Calculated longitudinal speed of sound, shear modulus and net spin moment per atom of crystals of space group C2/c

For 6 crystals of space group C2/c, the longitudinal speed of sound, shear modulus and net spin moment per atom were calculated with PBEsol using the unnamed plane-wave code. The results are given below.

| crystal | longitudinal speed of sound (km/s) | shear modulus (GPa) | net moment per atom (μB) |
|---|---|---|---|
| Mn5B2 | 7.40 | 114 | 0.3 |
| Fe5B2 | 7.00 | 112 | 1.3 |
| Co5B2 | 6.93 | 99 | 0.7 |
| SrCoGe2O6 | 5.63 | 43 | 0.3 |
| FeSO4F | 5.52 | 37 | 0.7 |
| FeTeO4F | 4.18 | 27 | 0.7 |

Mn5B2 shows the highest shear modulus, 114 GPa, while FeTeO4F shows the lowest shear modulus, 27 GPa. The order by longitudinal speed of sound and the order by shear modulus coincide for every crystal in the table.